## Calculated outward shift of the neighbours and gap between filled and empty levels for point defects in crystals that contain silicon

The table below lists 10 point defects in crystals that contain silicon with their outward shift of the neighbours and gap between filled and empty levels. All values were calculated with r2SCAN in VASP.

```
crystal    crystal structure                                             defect  mean outward shift of neighbours (Å)  gap between filled and empty levels (eV)
Si6Ge                   C2/m         Si vacancy (site 6 of 6), cell of 27 atoms                                  0.25                                       0.1
Si6GeC5                 P31m   Si-on-C antisite (site 2 of 2), cell of 36 atoms                                  0.26                                       1.6
NiRuSiGe                P2_1                Si-on-Ru antisite, cell of 32 atoms                                  0.00                                       0.0
Si2GeSnO8                 Pm  Ge-on-Si antisite (site 2 of 2), cell of 48 atoms                                  0.08                                       3.1
TiPtSi                  Pnma                       Ti vacancy, cell of 23 atoms                                 -0.02                                       0.0
Si5Ge7                  P3m1         Ge vacancy (site 5 of 7), cell of 47 atoms                                 -0.24                                       0.0
Si3Ge                   P3m1                Si-on-Ge antisite, cell of 36 atoms                                 -0.03                                       0.6
CoSi                   P2_13                       Co vacancy, cell of 31 atoms                                 -0.03                                       0.0
HfPtSi                  Pnma                       Pt vacancy, cell of 23 atoms                                 -0.04                                       0.0
ZnSiCl6                  R-3                Si-on-Zn antisite, cell of 32 atoms                                  0.08                                       2.1
```

The outward shift of the neighbours is largest for the Si-on-C antisite in Si6GeC5 (0.26 Å) and smallest for the Ge vacancy in Si5Ge7 (-0.24 Å). On the whole, a larger gap between filled and empty levels tends to come with a larger outward shift of the neighbours. An exception: the Si-on-Ge antisite in Si3Ge has a gap between filled and empty levels of 0.6 eV and the Si-on-Ru antisite in NiRuSiGe one of 0.0 eV, so the gap between filled and empty levels of the Si-on-Ge antisite in Si3Ge is larger. Even so, the outward shift of the neighbours of the Si-on-Ge antisite in Si3Ge (-0.03 Å) is smaller than that of the Si-on-Ru antisite in NiRuSiGe (0.00 Å).